# Density and mean nearest-neighbour distance of crystals of four elements

Using VASP at the PBEsol level, we calculated the density and mean nearest-neighbour distance of 11 crystals of four elements. The values are listed below. No calculation was needed for the mean atomic mass, which is obtained from the formula.

| crystal | structure | mean atomic mass (u) | density (g/cm³) | mean nearest-neighbour distance (Å) |
|---|---|---|---|---|
| La2GaPt2As | Imm2 | 135 | 10.1 | 2.708 |
| ZnHg2SeS2 | I-4m2 | 102 | 6.9 | 2.468 |
| Cd6TeSe2S3 | P2/m | 88 | 6.6 | 2.678 |
| In2AgAuS4 | I-4 | 83 | 5.8 | 2.483 |
| Hf2TiPb3O9 | Pm | 78 | 9.6 | 2.054 |
| Ni2Pd2SiGe3 | Pm | 72 | 8.4 | 2.384 |
| SrLa2Hf3O9 | P-3m1 | 70 | 8.4 | 2.189 |
| MgSc2PbO6 | Imm2 | 42 | 5.7 | 2.044 |
| Ca2InSbO6 | P4/mmm | 41 | 5.2 | 2.120 |
| KScZr2O6 | P4/mmm | 36 | 4.5 | 2.178 |
| AlB5As2N4 | Cm | 24 | 3.3 | 1.541 |

There is a general tendency for the mean nearest-neighbour distance to rise with the mean atomic mass: a higher mean atomic mass mostly goes with a larger mean nearest-neighbour distance. The trend does not hold everywhere. Compare Hf2TiPb3O9 and SrLa2Hf3O9, with a mean atomic mass of 78 u and 70 u respectively. Although Hf2TiPb3O9 has the higher mean atomic mass, its mean nearest-neighbour distance of 2.054 Å is smaller than the 2.189 Å found for SrLa2Hf3O9. Of the crystals in the table, La2GaPt2As has the largest mean nearest-neighbour distance (2.708 Å) and AlB5As2N4 the smallest mean nearest-neighbour distance (1.541 Å).

Some of the crystals considered here are hypothetical, and calculations of this sort do not reveal which of them could be made.